Calculated elastic constant C13 and elastic constant C44 of 18 crystals that contain oxygen (PBEsol, VASP).

| crystal | structure | C13 (GPa) | C44 (GPa) |
|---|---|---|---|
| Cs3AgO | P6_3/mmc | 1.7 | 2 |
| CaSnO2 | P4mm | 19.5 | 2 |
| Sc2CuAgO4 | P-6m2 | 98.8 | 15 |
| NaCaO2 | P4/mmm | 39.1 | 21 |
| SrCu2O2 | I4_1/amd | 76.2 | 24 |
| Sc2InCuO4 | P-6m2 | 79.4 | 26 |
| ZnCdSi2O6 | R3 | 55.1 | 29 |
| ZnO | wurtzite | 109.9 | 36 |
| Ca4P2O | I4/mmm | 31.9 | 41 |
| Zn3CdO4 | P-4m2 | 123.9 | 43 |
| Sc2GaInO6 | R-3 | 77.9 | 53 |
| BaSr2O3 | P-3m1 | 56.8 | 54 |
| Mg2HfTiO6 | P4/mmm | 90.2 | 59 |
| WO3 | P6/mmm | 32.3 | 60 |
| LuGaIn2O6 | P-6m2 | 105.4 | 64 |
| SiO2 | P4_32_12 | −7.0 | 71 |
| Al3GaO6 | R-3 | 77.9 | 73 |
| Sr2HfTiO6 | P4mm | 87.8 | 83 |

Elastic constant C13 and elastic constant C44 show no clear relation in this table. Although Sc2InCuO4 and Al3GaO6 have almost equal elastic constant C13 (79.4 GPa, 77.9 GPa), the elastic constant C44 is 26 GPa for Sc2InCuO4 and 73 GPa for Al3GaO6.